We calculated change in volume per atom, distance to the site's neighbours and substitution energy for 9 point defects in crystals that contain selenium with rev-vdW-DF2, using CP2K, and put the results in the table below.

```
crystal     crystal structure                      defect  change in volume (%)  mean distance to neighbours (Å)  substitution energy (eV)
TaSn2Se4S2               P3m1   N-doped, cell of 36 atoms                  -0.4                           2.0358                     0.597
Hf2TeSe3                 P3m1   S-doped, cell of 24 atoms                  -0.8                           2.5812                    -0.464
TaSe2                P6_3/mmc  Sc-doped, cell of 24 atoms                   1.5                           2.6793                    -0.972
HfSnSe4                 P-3m1  Ga-doped, cell of 24 atoms                  -1.9                           2.6833                     3.835
TaMoSe2S2               P-6m2  Te-doped, cell of 24 atoms                   1.7                           2.7387                     0.774
TaMoSe4                 P-6m2  Bi-doped, cell of 24 atoms                   4.3                           2.8260                     4.286
TaWSe2S2                P-6m2  Sb-doped, cell of 24 atoms                   1.4                           2.8290                     2.173
HfTiSe4                 P-3m1  Bi-doped, cell of 24 atoms                   2.7                           2.8374                     4.551
Hf2Se3S                    Pm  Te-doped, cell of 24 atoms                   2.0                           2.8884                     0.893
```

There's a general trend here: the higher the substitution energy, the larger the distance to the site's neighbours, more or less. It doesn't hold for Bi-doped TaMoSe4 compared with Te-doped Hf2Se3S. Its substitution energy is higher (4.286 eV against 0.893 eV), yet its distance to the site's neighbours, at 2.8260 Å, is smaller than that of Te-doped Hf2Se3S, at 2.8884 Å.

Compare N-doped TaSn2Se4S2 with Sc-doped TaSe2 as well: N-doped TaSn2Se4S2 has a higher substitution energy, 0.597 eV against -0.972 eV, and still its distance to the site's neighbours of 2.0358 Å is smaller than the 2.6793 Å we get for Sc-doped TaSe2. The highest substitution energy in the table belongs to Bi-doped HfTiSe4, at 4.551 eV, and the lowest to Sc-doped TaSe2, at -0.972 eV.

The defects here are neutral, and their energies are for atoms exchanged with the pure elements.